We calculated the effective hole mass, minimum direct gap and effective electron mass of 10 crystals with the wurtzite structure with PBEsol as implemented in FLEUR MaX-R8.1, and the values are collected in the table.

```
crystal  hole mass (mₑ)  minimum direct gap (eV)  electron mass (mₑ)
BeO               1.013                      7.5                0.59
BN                0.692                      8.2                0.41
MgO               0.991                      3.4                0.34
AlP               0.447                      2.3                0.32
BAs               0.297                      2.1                0.31
MgS               0.679                      3.3                0.25
GaP               0.256                      1.3                0.18
ZnS               0.427                      2.2                0.17
ZnO               0.403                      0.7                0.13
CdS               0.318                      1.1                0.12
```

When the crystals were compared pairwise, the one with the larger minimum direct gap usually also had the larger effective hole mass. The trend was broken by BAs and ZnO: although the minimum direct gap was larger for BAs (2.1 eV) than for ZnO (0.7 eV), the effective hole mass of BAs was smaller, at 0.297 mₑ against 0.403 mₑ.

The effective hole mass was largest for BeO (1.013 mₑ) and smallest for GaP (0.256 mₑ). For the 3 crystals that contain oxygen, the effective hole mass averaged 0.802 mₑ. The other crystals averaged 0.445 mₑ.